# Values of minimum direct gaps in crystals that contain silicon

For 9 crystals that contain silicon, we calculated the minimum direct gaps with LDA, using GPAW. The results are collected in the table below. We used structures that had previously been relaxed with PBE. The mean atomic mass in the table is not a calculated quantity. It follows directly from the chemical formula.

\begin{tabular}{lrr}
\hline
crystal & minimum direct gap (eV) & mean atomic mass (u) \\
\hline
Ru4Si3Ge (R3) & 0.27 & 70.1 \\
Si5Ge3 (P3m1) & 0.31 & 44.8 \\
Cr2MoSi6 (C222) & 0.36 & 40.9 \\
SiGePbN4 (Pm) & 0.50 & 52.0 \\
SiSe2 (I-42d) & 2.39 & 62.0 \\
Si2GeN4 (I-42d) & 3.22 & 26.4 \\
Mg2TiSiO6 (R3) & 3.38 & 22.1 \\
Si2GeN4 (P2\_1/m) & 3.62 & 26.4 \\
ZrSi2O6 (C222) & 5.01 & 27.0 \\
\hline
\end{tabular}

- The minimum direct gap ranges from 0.27 eV for Ru4Si3Ge to 5.01 eV for ZrSi2O6.
- Broadly, where the mean atomic mass is higher, the minimum direct gap is smaller.
- The trend does not hold for SiSe2 and Si5Ge3. Although the mean atomic mass of SiSe2 is higher (62.0 u versus 44.8 u), its minimum direct gap (2.39 eV) is larger than that of Si5Ge3 (0.31 eV).